### Fermi velocity and density of states near the Fermi level of crystals that contain gold

This page collects calculated Fermi velocity and density of states near the Fermi level for 12 crystals that contain gold. The calculations used LDA in FLEUR MaX-R8.1. Before these calculations, all structures had been relaxed with PBEsol. The mean atomic mass follows directly from each formula.

```
crystal               mean atomic mass (u)  mean Fermi velocity (×10⁵ m/s)  DOS within 0.2 eV of the Fermi level (states/eV per atom)
TiAu (CsCl type)                     122.4                           2.691                                                       1.73
YbInAu2 (Heusler)                    170.5                           3.900                                                       1.04
YAu (CsCl type)                      142.9                           6.004                                                       0.61
AuSn (Cmmm)                          157.8                          11.739                                                       0.44
AuPdSn2 (P-3m1)                      135.2                           9.520                                                       0.35
In2Au (antifluorite)                 142.2                          11.416                                                       0.34
InAu2Sn (P-6m2)                      156.9                          10.207                                                       0.32
CuAu (P4/mmm)                        130.3                          10.665                                                       0.31
Au3Sb (Pmm2)                         178.2                           8.386                                                       0.31
Li2GaAu (F-43m)                       70.1                          10.305                                                       0.30
LiAu (CsCl type)                     102.0                          10.708                                                       0.26
AlAu (Cmmm)                          112.0                          12.680                                                       0.21
```

A higher density of states near the Fermi level mostly goes with a lower Fermi velocity here. AuSn and Au3Sb go against this tendency. AuSn has the higher density of states near the Fermi level (0.44 states/eV per atom against 0.31 states/eV per atom), but its Fermi velocity is higher (11.739 ×10⁵ m/s against 8.386 ×10⁵ m/s).